Crystals that contain osmium: net spin moment per atom and formation energy

Calculations with PBE in GPAW give the net spin moment per atom and formation energy of the 8 crystals that contain osmium shown in the table. Mean atomic mass is fixed by the formula and needs no calculation.

| crystal | structure | net moment per atom (μB) | formation energy (eV/atom) | mean atomic mass (u) |
|---|---|---|---|---|
| Fe5Pt2Os | Cmmm | 1.444 | 0.01 | 107.45 |
| K2OsBrF5 | I4mm | 0.222 | −2.02 | 49.26 |
| CaCu3Os4O12 | Im-3 | 0.164 | −0.98 | 59.18 |
| Fe2NiOsB4 | Pm | 0.290 | −0.25 | 50.48 |
| Sr2OsGeO6 | Fm-3m | 0.204 | −1.87 | 53.41 |
| Fe3OsB4 | Pm | 0.556 | −0.25 | 50.13 |
| K2OsH5Br | I4mm | 0.222 | −0.21 | 39.26 |
| Ba2CaOsO6 | Fm-3m | 0.197 | −2.27 | 60.10 |

In most cases the net spin moment per atom is larger where the formation energy is higher. The tendency does not hold for CaCu3Os4O12 and K2OsBrF5: the formation energy of CaCu3Os4O12 is higher (−0.98 eV/atom against −2.02 eV/atom), while its net spin moment per atom is smaller (0.164 μB against 0.222 μB).